This table gives calculated values of the density of states near the Fermi level and volume per atom for 7 crystals that contain cadmium. The calculations used PBEsol and were carried out in VASP. The mean atomic mass given in the table is not a result of the calculations. It follows directly from the chemical formula.

| crystal | structure | DOS within 0.2 eV of the Fermi level (states/eV per atom) | volume per atom (Å³) | mean atomic mass (u) |
|---|---|---|---|---|
| Ti2CdSiO6 | P-3m1 | 0.4 | 11.33 | 33.2 |
| Li2MgCd | P6_3/mmc | 0.5 | 20.77 | 37.6 |
| Li2CdIr | F-43m | 0.3 | 15.13 | 79.6 |
| CdNiTeSe | R3m | 1.0 | 24.30 | 94.4 |
| Cd2SnTeSe2 | P-3m1 | 0.1 | 25.18 | 104.8 |
| CdAg7 | Cmmm | 0.3 | 16.98 | 108.4 |
| BaCdPt | P-6m2 | 0.4 | 27.82 | 148.3 |

The values of the volume per atom span the interval between 11.33 Å³, found for Ti2CdSiO6, and 27.82 Å³, found for BaCdPt. The table shows a tendency for the mean atomic mass to increase along with the volume per atom, such that crystals with a larger volume per atom mostly have a higher mean atomic mass. A counterexample is provided by CdNiTeSe and CdAg7. With a volume per atom of 24.30 Å³, CdNiTeSe exceeds the 16.98 Å³ of CdAg7 in this respect, yet its mean atomic mass is lower: 94.4 u, as opposed to 108.4 u for CdAg7.